Crystals that contain tin: heat capacity at 300 K and reflectance at 589 nm

Listed below are heat capacity at 300 K and reflectance at 589 nm of 7 crystals that contain tin. Every value was calculated with PBEsol using VASP 6.6.1.

| crystal | isobaric heat capacity at 300 K (J/(K·mol of atoms)) | reflectance at 589 nm (%) |
|---|---|---|
| Ba2SnO4 (I4/mmm) | 22 | 14.3 |
| BaSnO3 (cubic perovskite) | 21 | 15.3 |
| Cu2ZnSnSe4 (I-42m) | 24 | 29.1 |
| ZnSnP2 (I-42d) | 22 | 43.6 |
| SnSe (rock salt) | 26 | 68.3 |
| Pd3Sn (Cu3Au type) | 25 | 68.3 |
| SnTe (rock salt) | 25 | 73.1 |

- A tendency is clear: where the reflectance at 589 nm is higher, the heat capacity at 300 K is mostly higher too.
- SnTe runs against this: its reflectance at 589 nm is higher than that of SnSe (73.1 % against 68.3 %), yet its heat capacity at 300 K, 25 J/(K·mol of atoms), is lower than the 26 J/(K·mol of atoms) of SnSe.
- With 73.1 %, SnTe has the highest reflectance at 589 nm in the table, while Ba2SnO4 has the lowest, 14.3 %.